# Calculated volume per atom and formation energy of crystals that contain rubidium

We report calculated volume per atom and formation energy for 6 crystals that contain rubidium. Calculations used PBE+U in VASP 6.6.1. The mean atomic masses listed are formula-based values, not calculation results.

| crystal | structure | mean atomic mass (u) | volume per atom (Å³) | formation energy (eV/atom) |
|---|---|---|---|---|
| Rb6NiGe2O8 | P-1 | 49.69 | 21.04 | −1.89 |
| Rb4MnFe3F12 | Cmmm | 39.62 | 15.50 | −2.85 |
| RbLi6VO6 | R-3m | 19.57 | 9.91 | −2.19 |
| Rb2FeGe2O6 | C222_1 | 42.55 | 17.39 | −2.05 |
| RbK2MnF7 | P4/mbm | 31.96 | 16.93 | −2.91 |
| RbZrFeF7 | Cmcm | 36.55 | 15.51 | −3.50 |

In most cases the volume per atom is larger where the mean atomic mass is higher. Rb4MnFe3F12 deviates from this trend: its mean atomic mass (39.62 u) exceeds that of RbK2MnF7 (31.96 u), yet its volume per atom (15.50 Å³) is smaller than that of RbK2MnF7 (16.93 Å³). Rb6NiGe2O8 has the largest volume per atom in the table (21.04 Å³), and RbLi6VO6 has the smallest volume per atom (9.91 Å³).